### Table of formation energy, volume per atom and density for crystals of space group Amm2

The formation energy, volume per atom and density of 10 crystals of space group Amm2 were obtained from r2SCAN calculations run in VASP, and the results are tabulated here. The mean atomic mass in the table was not a result of the calculations but followed from the formula.

```
crystal     formation energy (eV/atom)  volume per atom (Å³)  mean atomic mass (u)  density (g/cm³)
La2In3Pt3                       −0.810                23.360                150.94           10.729
Fe2NiCu4Pt                      −0.005                12.212                 77.46           10.532
TaNb5As6                        −0.767                17.561                 91.25            8.628
V2Pd4Si3                        −0.421                14.013                 67.98            8.056
VMoB2                           −0.732                 9.678                 42.13            7.228
ZrHfTi2Si8                      −0.568                15.343                 49.18            5.322
Ca8Bi3PO2                       −1.770                25.553                 72.18            4.691
MgCo3O4                         −1.546                12.285                 33.14            4.479
CsK2NaCl4                       −2.036                32.574                 46.99            2.395
Li5PS4Cl2                       −1.421                18.398                 22.07            1.992
```

The largest volume per atom in the table, 32.574 Å³, was found for CsK2NaCl4. The smallest, 9.678 Å³, was found for VMoB2. In most cases, a higher formation energy went with a smaller volume per atom. One counterexample was TaNb5As6, whose formation energy of −0.767 eV/atom was higher than that of MgCo3O4, at −1.546 eV/atom. Its volume per atom, 17.561 Å³, was nevertheless larger than the 12.285 Å³ found for MgCo3O4. The values for V2Pd4Si3 and VMoB2 did not follow the tendency either. The formation energy was −0.421 eV/atom for V2Pd4Si3 and −0.732 eV/atom for VMoB2, so it was higher for V2Pd4Si3, and yet the volume per atom of V2Pd4Si3, at 14.013 Å³, was larger than the 9.678 Å³ of VMoB2.

Some of these crystals exist only on paper, and calculations of this kind could not show whether all of them can be made.